**Point defects in crystals that contain germanium, calculated outward shift of the neighbours, defect formation energy and maximum shift of a host atom**

Listed: outward shift of the neighbours, defect formation energy and maximum shift of a host atom of 10 point defects in crystals that contain germanium. All values were calculated with MACE-MPA-0 in MACE 0.3.16.

```
crystal	crystal structure	defect	mean outward shift of neighbours (Å)	defect formation energy (eV)	max. shift of a host atom (Å)
Ge3SnPb2	I-4m2	Pb vacancy, cell of 29 atoms	-0.64	0.961	0.74
Ge6Te5Se	Cm	Te vacancy (site 1 of 5), cell of 35 atoms	-0.18	2.058	0.68
Ge3C	P-6m2	Ge vacancy (site 3 of 3), cell of 31 atoms	-0.45	0.442	0.48
SiGe7	Amm2	Ge vacancy (site 4 of 5), cell of 31 atoms	-0.34	1.886	0.35
Ge2Sn4Te5Se	P3m1	Ge-on-Te antisite (site 1 of 5), cell of 36 atoms	-0.31	1.282	0.31
SiGe2SnO8	Pmmm	O vacancy (next to 1 Si), cell of 35 atoms	0.17	4.100	0.21
WSiGe	I4mm	Ge-on-W antisite, cell of 27 atoms	0.08	3.069	0.10
SiGe4C	P3m1	Si-on-Ge antisite (site 3 of 4), cell of 24 atoms	-0.05	-0.097	0.07
CoNiSiGe	Pmn2_1	Si-on-Ge antisite, cell of 32 atoms	-0.05	-0.491	0.07
Si4Ge	C2/m	Ge-on-Si antisite (site 1 of 4), cell of 30 atoms	0.03	0.026	0.04
```

- Crystals with a larger outward shift of the neighbours mostly have a smaller maximum shift of a host atom.
- The O vacancy in SiGe2SnO8 and the Si-on-Ge antisite in SiGe4C run against this. The O vacancy in SiGe2SnO8 has the larger outward shift of the neighbours (0.17 Å against -0.05 Å), but its maximum shift of a host atom, 0.21 Å, is larger than the 0.07 Å of the Si-on-Ge antisite in SiGe4C.
- The Te vacancy in Ge6Te5Se and the Ge vacancy in SiGe7 likewise depart from the tendency. The outward shift of the neighbours of the Te vacancy in Ge6Te5Se is larger (-0.18 Å against -0.34 Å), but its maximum shift of a host atom, at 0.68 Å, is larger than the 0.35 Å of the Ge vacancy in SiGe7.
- Averaged over the 6 crystals that contain silicon, the maximum shift of a host atom is 0.14 Å. Over the remaining crystals it is 0.55 Å.